Maximum atomic spin moment and maximum gap near the Fermi level of point defects in crystals that contain oxygen

Here we compare 10 point defects in crystals that contain oxygen by their maximum atomic spin moment and maximum gap near the Fermi level. All values come from calculations with PBEsol+U in SIESTA. Before these calculations, the crystal structures were relaxed with r2SCAN.

| crystal | crystal structure | defect | max. spin moment of an atom (μB) | max. gap near the Fermi level (eV) |
|---|---|---|---|---|
| TiSiO4 | F-43m | Al-doped, cell of 24 atoms | 0.1 | 4.067 |
| TiO2 | Pbcn | 12.5% Ga | 0.2 | 2.670 |
| La2O3 | P-3m1 | Pb-doped, cell of 45 atoms | 0.2 | 2.874 |
| SrCaTi2O6 | I-42m | Ti vacancy, cell of 39 atoms | 0.4 | 2.387 |
| CaTiGeO5 | C2/c | Ta-doped, cell of 32 atoms | 0.7 | 2.575 |
| BaTiSi3O9 | P-6c2 | Li interstitial, cell of 29 atoms | 0.9 | 2.663 |
| HfTi4Pb5O15 | Cm | Ti-on-Pb antisite (site 2 of 5), cell of 25 atoms | 1.3 | 1.120 |
| PbTiO3 | P4mm | Re-doped, cell of 40 atoms | 2.0 | 0.754 |
| CrPO4 | Cmcm | 25% Sn | 2.9 | 0.988 |
| SnO2 | P4_2/mnm | Mn-doped, cell of 24 atoms | 3.1 | 0.681 |

The smallest maximum gap near the Fermi level belongs to Mn-doped SnO2 (0.681 eV), the largest maximum gap near the Fermi level to Al-doped TiSiO4 (4.067 eV). Crystals with a larger maximum gap near the Fermi level mostly have a smaller maximum atomic spin moment. The tendency does not hold for the Li interstitial in BaTiSi3O9 and the Ti vacancy in SrCaTi2O6. Although the Li interstitial in BaTiSi3O9 has a larger maximum gap near the Fermi level (2.663 eV against 2.387 eV), its maximum atomic spin moment is larger than that of the Ti vacancy in SrCaTi2O6 (0.9 μB against 0.4 μB).